Maximum gap near the Fermi level and change in volume per atom across tantalum-doped crystals

What this table holds is the maximum gap near the Fermi level and change in volume per atom of 16 tantalum-doped crystals. None of it is measured: every value comes from GFN1-xTB calculations run in tblite.

| crystal | crystal structure | defect | max. gap near the Fermi level (eV) | change in volume (%) |
|---|---|---|---|---|
| WMo3Se8 | Pmm2 | Ta-doped, cell of 24 atoms | 1.0 | -2.216 |
| MoS2 | P6_3/mmc | Ta-doped, cell of 24 atoms | 0.9 | -1.814 |
| Si3PbC4 | P3m1 | Ta-doped, cell of 32 atoms | 0.9 | -1.540 |
| WMo3Se2S6 | Cm | Ta-doped, cell of 24 atoms | 1.0 | -1.538 |
| Mo4Se3S5 | P3m1 | Ta-doped, cell of 36 atoms | 0.5 | -1.454 |
| W3SeS5 | Cm | Ta-doped, cell of 27 atoms | 1.6 | -1.261 |
| WSeS | P3m1 | Ta-doped, cell of 36 atoms | 1.2 | -1.052 |
| WS2 | P6_3/mmc | Ta-doped, cell of 24 atoms | 1.8 | -1.020 |
| MoSe2 | P6_3/mmc | Ta-doped, −2% biaxial strain in the (0001) plane, cell of 24 atoms | 0.8 | -0.982 |
| W2MoS6 | Cm | Ta-doped, cell of 36 atoms | 1.6 | -0.969 |
| WMo3S8 | Cm | Ta-doped, cell of 48 atoms | 0.9 | -0.785 |
| WMoSeS3 | P3m1 | Ta-doped, cell of 24 atoms | 1.1 | -0.776 |
| WMoS4 | P-6m2 | Ta-doped, cell of 24 atoms | 0.9 | -0.565 |
| WMoSe2S2 | P-3m1 | Ta-doped, cell of 36 atoms | 1.1 | -0.536 |
| W4SeS7 | P3m1 | Ta-doped, cell of 48 atoms | 1.4 | -0.526 |
| W3MoSe7S | P3m1 | Ta-doped, cell of 36 atoms | 1.0 | -0.467 |

Ta-doped W3MoSe7S comes out with the largest change in volume per atom in the table, -0.467 %, while Ta-doped WMo3Se8 has the smallest, -2.216 %. If you try to line up the maximum gaps near the Fermi level against the changes in volume per atom, no clear pattern comes out for these crystals. Of the crystals here, 13 contain sulfur. Their mean change in volume per atom is -0.982 %, against -1.579 % for the others.